# Effective hole mass and density of crystals of space group Pmmm

Here we give calculated effective hole mass and density for 11 crystals of space group Pmmm. All values come from PBE runs in VASP.

| crystal | hole mass (mₑ) | density (g/cm³) |
|---|---|---|
| Cs2SnPbI3Cl3 | 0.13 | 4.033 |
| CsPbICl2 | 1.06 | 4.195 |
| Cs2SnPbI5Cl | 0.12 | 4.243 |
| Tl2SnPbICl5 | 0.14 | 4.484 |
| Ti3GeO8 | 2.18 | 4.547 |
| YScAlN3 | 0.41 | 4.763 |
| YScGaN3 | 0.42 | 5.568 |
| HfGe3F10 | 1.85 | 5.575 |
| HfGe3O8 | 1.70 | 6.854 |
| HfSiO4 | 2.41 | 7.054 |
| TiPb3F10 | 1.55 | 7.240 |

- Of all entries, TiPb3F10 has the highest density, at 7.240 g/cm³, and Cs2SnPbI3Cl3 the lowest, at 4.033 g/cm³.
- Crystals with a higher density tend to have a larger effective hole mass as well.
- Despite a density of 7.240 g/cm³, higher than the 4.547 g/cm³ of Ti3GeO8, TiPb3F10 has an effective hole mass of 1.55 mₑ, which is smaller than the 2.18 mₑ of Ti3GeO8.
- For the 4 crystals that contain chlorine, the mean density is 4.239 g/cm³, compared with 5.943 g/cm³ for all other entries.
- CsPbICl2 and Cs2SnPbI5Cl have nearly the same density (4.195 g/cm³ and 4.243 g/cm³) but clearly different effective hole masses (1.06 mₑ and 0.12 mₑ).